Calculated elastic constant C12 and product of resistivity and mean free path of crystals of the Cu3Au type

Each of the 14 crystals of the Cu3Au type below was calculated with PBEsol in GPAW 26.7.0, and the table gives the resulting elastic constant C12 and product of resistivity and mean free path.

```
crystal  C12 (GPa)  resistivity × mean free path (×10⁻¹⁶ Ω m²)
NiW3        268.58                                        6.32
NbIr3       235.78                                       12.18
ZrIr3       224.90                                        7.70
CuPt3       218.62                                        6.79
TaRh3       209.79                                        9.75
TiPt3       206.14                                       35.60
TaCo3       202.97                                        9.60
Ni3Si       184.62                                       24.20
CoCu3       166.79                                        8.59
LuPd3       128.11                                       12.00
ZrAl3        69.84                                        9.46
Al3Cu        62.39                                        6.08
ScAl3        45.35                                       13.16
Li3Cu        24.11                                       10.98
```

The elastic constant C12 ranges from 24.11 GPa for Li3Cu up to 268.58 GPa for NiW3. In this table the product of resistivity and mean free path and the elastic constant C12 show no clear relation. Compare NbIr3 and LuPd3. Their products of resistivity and mean free path nearly match (12.18 ×10⁻¹⁶ Ω m² against 12.00 ×10⁻¹⁶ Ω m²), while their elastic constants C12 are clearly apart (235.78 GPa against 128.11 GPa). Split by whether they contain aluminium, the crystals give mean elastic constants C12 of 59.19 GPa (the 3 that do) and 188.22 GPa (the rest).